Computed minimum direct gap, electron affinity and ionisation energy of films that contain titanium

This table holds the minimum direct gap, electron affinity and ionisation energy that I calculated for 14 films that contain titanium. The calculations were done with HSE06 in VASP. For the structures, I used those obtained earlier by relaxation with PBEsol.

```
crystal,crystal structure,film,minimum direct gap (eV),electron affinity (eV),ionisation energy (eV)
Sc2TiSiO7(010),Cm,4.3 Å,5.044,1.508,6.355
TiSiC2(11-20),P3m1,9.7 Å,1.752,2.892,4.635
HfTiO4(001),C2/m,12.9 Å,4.958,2.960,7.774
CsRbTiF6(11-20),P3m1,9.1 Å,6.530,2.998,9.526
ZrTiO4(001),P2/c,12.7 Å,3.811,3.265,7.076
BaTiSe3(11-20),P3m1,6.8 Å,2.072,3.400,5.464
Cs2TiBr2Cl4(110),Imm2,18.0 Å,2.989,3.965,6.896
TiGe2O6(001),C2,11.6 Å,5.394,4.213,9.539
Zr5Ti5Se2O18(100),–,"10 Å, Se at the surface",3.473,4.243,7.716
TiPtSi(010),Pnma,3.8 Å,0.224,4.334,4.558
Ti2SeO3(001),–,"9 Å, Se at the surface",2.925,4.540,7.265
TiO2(110),rutile,13.0 Å,3.633,4.789,8.421
TiSnS4(110),Imma,7.5 Å,1.403,5.203,6.601
Ti3S2O4(001),–,"7 Å, S at the surface",2.057,5.414,7.471
```

The largest minimum direct gap in the table belongs to CsRbTiF6(11-20) (6.530 eV), the smallest to TiPtSi(010) (0.224 eV). As a rule, the minimum direct gap is larger where the ionisation energy is higher, though not in every case. Ti3S2O4(001) and Sc2TiSiO7(010) are an exception. Ti3S2O4(001) has the higher ionisation energy (7.471 eV against 6.355 eV). Yet its minimum direct gap is smaller, at 2.057 eV against 5.044 eV.